**Lattice parameter a and elastic constant C11 of crystals of the CsCl type**

For 19 crystals of the CsCl type we computed the lattice parameter a and elastic constant C11 with PBEsol in ABINIT 10.8.3, and the results are collected in the table.

```
crystal,a (Å),C11 (GPa)
CsAu,4.173,22.3
LaMg,3.907,47.4
CaIn,3.796,52.5
LaZn,3.691,72.9
LuAg,3.507,119.3
LuAu,3.477,153.4
LiIn,3.352,46.8
LiZr,3.323,72.1
MgAu,3.259,109.6
ZrRu,3.232,356.8
HfOs,3.224,429.9
ZnAu,3.127,150.9
VMo,3.037,412.5
AlIr,2.992,330.8
GaRu,2.992,330.1
AlRu,2.980,342.5
AlRh,2.973,312.6
AlCu,2.958,123.1
AlCo,2.828,301.7
```

A lower elastic constant C11 is usually found in the crystals with a larger lattice parameter a, although not in every case. Compare ZrRu with AlCu. Although ZrRu has a larger lattice parameter a (3.232 Å versus 2.958 Å), its elastic constant C11 is higher (356.8 GPa versus 123.1 GPa). Along the series AlCo 301.7 GPa, AlRh 312.6 GPa, AlIr 330.8 GPa, only one element changes, moving down a group of the periodic table, and the elastic constant C11 rises at each step.